The density of states near the Fermi level, density and volume per atom of crystals that contain silver

The values in the table were not taken from experiment but calculated with PBE in VASP 6.6.1: they gave the density of states near the Fermi level, density and volume per atom of 8 crystals that contain silver. The column for mean atomic mass did not come from the calculations. It was worked out from the formula.

| crystal | DOS within 0.2 eV of the Fermi level (states/eV per atom) | mean atomic mass (u) | density (g/cm³) | volume per atom (Å³) |
|---|---|---|---|---|
| AgBi3 (Cu3Au type) | 0.75 | 183.70 | 10.54 | 28.93 |
| LaAgPbSb (P4/nmm) | 0.61 | 143.94 | 8.67 | 27.56 |
| InAg (P4/mmm) | 0.36 | 111.34 | 8.68 | 21.30 |
| TiAgS2 (R3m) | 0.57 | 54.96 | 5.13 | 17.78 |
| NiCuAg4Sn2 (Pmm2) | 0.35 | 98.89 | 9.37 | 17.52 |
| In2Cu3Ag3 (Pmm2) | 0.34 | 92.99 | 9.17 | 16.83 |
| TiAgRu2 (Heusler) | 1.03 | 89.47 | 9.81 | 15.14 |
| Al2Ni3Ag3 (Pmm2) | 0.56 | 69.21 | 8.09 | 14.20 |

Reading down the column, we found the largest volume per atom for AgBi3 (28.93 Å³) and the smallest volume per atom for Al2Ni3Ag3 (14.20 Å³). The table showed a tendency for the mean atomic mass to be higher in crystals whose volume per atom was larger. For TiAgS2 compared with In2Cu3Ag3, the tendency was reversed. The volume per atom was 17.78 Å³ against 16.83 Å³, while the mean atomic mass was 54.96 u against 92.99 u, so TiAgS2 had the larger volume per atom and still the lower mean atomic mass.